**Density, formation energy and volume per atom for a set of crystals of three elements**

This table contains density, formation energy and volume per atom of 9 crystals of three elements. The values come from rev-vdW-DF2 calculations run in VASP 6.6.1. Mean atomic masses are derived from the formulas, not from the calculations.

| crystal | structure | density (g/cm³) | formation energy (eV/atom) | volume per atom (Å³) | mean atomic mass (u) |
|---|---|---|---|---|---|
| WMoTe4 | P-3m1 | 8.603 | −0.15 | 25.4 | 132 |
| GeSnTe2 | Pmc2_1 | 6.183 | −0.16 | 30.0 | 112 |
| In2Ge2Te5 | P-3m1 | 6.345 | −0.17 | 29.5 | 113 |
| TiMo3Te8 | Imm2 | 7.372 | −0.32 | 25.5 | 113 |
| Sn3Se4S2 | P3m1 | 5.395 | −0.39 | 25.2 | 82 |
| Pb3Te2Se | P-3m1 | 8.082 | −0.45 | 32.7 | 159 |
| GeSnS2 | P2_1/m | 4.636 | −0.48 | 22.9 | 64 |
| ZnSn2O3 | Cmme | 5.374 | −1.33 | 18.1 | 58 |
| SnPO3 | C2/m | 3.961 | −1.71 | 16.6 | 40 |

The density ranges from 3.961 g/cm³ for SnPO3 to 8.603 g/cm³ for WMoTe4. A higher mean atomic mass mostly goes with a higher density in this table. Pb3Te2Se and WMoTe4 do not follow this tendency. Pb3Te2Se has the higher mean atomic mass (159 u against 132 u), but its density is lower (8.082 g/cm³ against 8.603 g/cm³). Although its atoms are heavier, Pb3Te2Se is less dense than WMoTe4. This is because its atoms take up more room, 32.7 Å³ per atom against 25.4 Å³, and the difference in volume outweighs the difference in mass.